### Calculated maximum atomic spin moment and maximum gap near the Fermi level of point defects in crystals that contain lithium

Using VASP 6.6.1, we computed the maximum atomic spin moment and maximum gap near the Fermi level of 9 point defects in crystals that contain lithium at the PBE0 level. The results are listed in the table. The structures entering the calculations were taken from an earlier relaxation with PBE.

```json
[
  {"crystal": "LiTaO3", "crystal structure": "R3c", "defect": "12.5% Hf", "max. spin moment of an atom (μB)": 0.15, "max. gap near the Fermi level (eV)": 4.93},
  {"crystal": "LiCl", "crystal structure": "rock salt", "defect": "Cl vacancy, cell of 53 atoms", "max. spin moment of an atom (μB)": 0.01, "max. gap near the Fermi level (eV)": 4.54},
  {"crystal": "Li3BrCl2", "crystal structure": "P3m1", "defect": "12.5% Se", "max. spin moment of an atom (μB)": 0.52, "max. gap near the Fermi level (eV)": 4.24},
  {"crystal": "LiTiFeO4", "crystal structure": "Imm2", "defect": "O interstitial, cell of 29 atoms", "max. spin moment of an atom (μB)": 4.13, "max. gap near the Fermi level (eV)": 4.09},
  {"crystal": "Li16Nb2N8O", "crystal structure": "R-3", "defect": "Li vacancy (next to 6 Li, 3 N and 1 O), cell of 26 atoms", "max. spin moment of an atom (μB)": 0.22, "max. gap near the Fermi level (eV)": 3.88},
  {"crystal": "NaLiC2", "crystal structure": "C2", "defect": "Ba-doped, cell of 24 atoms", "max. spin moment of an atom (μB)": 0.14, "max. gap near the Fermi level (eV)": 3.81},
  {"crystal": "Li3As", "crystal structure": "P6/mmm", "defect": "As vacancy, cell of 31 atoms", "max. spin moment of an atom (μB)": 0.02, "max. gap near the Fermi level (eV)": 1.16},
  {"crystal": "Li3Be4AgP4", "crystal structure": "I4mm", "defect": "P vacancy (site 1 of 3), cell of 23 atoms", "max. spin moment of an atom (μB)": 0.11, "max. gap near the Fermi level (eV)": 0.57},
  {"crystal": "LiScCoH5", "crystal structure": "P4/nmm", "defect": "Ti-doped, cell of 32 atoms", "max. spin moment of an atom (μB)": 0.44, "max. gap near the Fermi level (eV)": 0.34}
]
```

The maximum atomic spin moment ranges from 0.01 μB for the Cl vacancy in LiCl to 4.13 μB for the O interstitial in LiTiFeO4. We find no evident connection between the maximum gap near the Fermi level and the maximum atomic spin moment for this set of crystals. Averaged over the 3 crystals that contain oxygen, the maximum atomic spin moment is 1.50 μB, against 0.21 μB for the others.